# Crystals that contain carbon, mean nearest-neighbour distance and density

The data set covers 11 crystals that contain carbon. For each of them the table gives the mean nearest-neighbour distance and density, calculated with PET-OMat-S in UPET 0.3.1.

| crystal | mean nearest-neighbour distance (Å) | density (g/cm³) |
|---|---|---|
| Ta2CN (Cmc2_1) | 2.242 | 14.3 |
| Hf4C3 (I4/mmm) | 2.280 | 12.5 |
| Hf2TiC3 (Immm) | 2.254 | 10.3 |
| Ti3Mo3C2N4 (P-3m1) | 2.171 | 6.9 |
| ZrTiMoC (P-6m2) | 2.370 | 6.8 |
| Zr3Hf3Al6C10 (P3m1) | 2.143 | 6.8 |
| YNiC2 (Amm2) | 1.832 | 5.8 |
| SnGeSiC (R3m) | 2.110 | 5.1 |
| Ti3C2 (R3m) | 2.098 | 4.6 |
| LaAl3C3 (P6_3/mmc) | 2.145 | 4.5 |
| SiBC (P-6m2) | 1.946 | 2.8 |

I see a tendency for crystals with a higher density to have a larger mean nearest-neighbour distance too, with some exceptions. Compare Ta2CN with ZrTiMoC. With 14.3 g/cm³ against 6.8 g/cm³, Ta2CN has a higher density, yet its mean nearest-neighbour distance of 2.242 Å is smaller than the 2.370 Å of ZrTiMoC.

YNiC2 is a further exception when compared with LaAl3C3. Its density of 5.8 g/cm³ is higher than the 4.5 g/cm³ of LaAl3C3, and still its mean nearest-neighbour distance of 1.832 Å is smaller than the 2.145 Å of LaAl3C3. For the 3 crystals that contain hafnium, the density averages 9.9 g/cm³, against 6.3 g/cm³ for the remaining ones.